**The maximum shift of a host atom and outward shift of the neighbours of point defects in crystals that contain tungsten**

For this part of the work we calculated the maximum shift of a host atom and outward shift of the neighbours of 11 point defects in crystals that contain tungsten, using PBEsol as implemented in VASP 6.6.1, and the results are collected in the table below.

```
crystal   crystal structure                                                      defect  max. shift of a host atom (Å)  mean outward shift of neighbours (Å)
TaWO4                  Cmmm          O vacancy (next to 1 Ta and 2 W), cell of 23 atoms                           0.21                                -0.139
HfWO5                  Pmma                          Hf-on-W antisite, cell of 28 atoms                           0.31                                 0.107
NbW3                   Cmmm                          W-on-Nb antisite, cell of 36 atoms                           0.02                                -0.015
Al5NiW2              P4/mmm  Al-on-W antisite (next to 8 Al and 4 Ni), cell of 32 atoms                           0.13                                -0.014
Ti2NbWO8               Cmmm          O vacancy (next to 2 Ti and 1 W), cell of 23 atoms                           0.52                                -0.166
W2As3                  C2/m                   W vacancy (6-fold site), cell of 29 atoms                           0.14                                -0.056
W3MoSi8                P2/m                  Si vacancy (site 1 of 4), cell of 23 atoms                           0.13                                -0.028
AgW3             Cu3Au type                          W-on-Ag antisite, cell of 32 atoms                           0.02                                 0.017
Rb2WO4                 C2/m                   O vacancy (site 1 of 3), cell of 27 atoms                           0.35                                 0.283
ZnCdW2O8                 P2                   W vacancy (6-fold site), cell of 23 atoms                           0.43                                 0.240
WMoSi4                 Cmme                          W-on-Mo antisite, cell of 36 atoms                           0.00                                 0.003
```

Within this set, the maximum shift of a host atom does not follow the outward shift of the neighbours in any recognisable way. Among these crystals, the O vacancy in Rb2WO4 has the largest outward shift of the neighbours, at 0.283 Å, while the O vacancy in Ti2NbWO8 has the smallest, at -0.166 Å.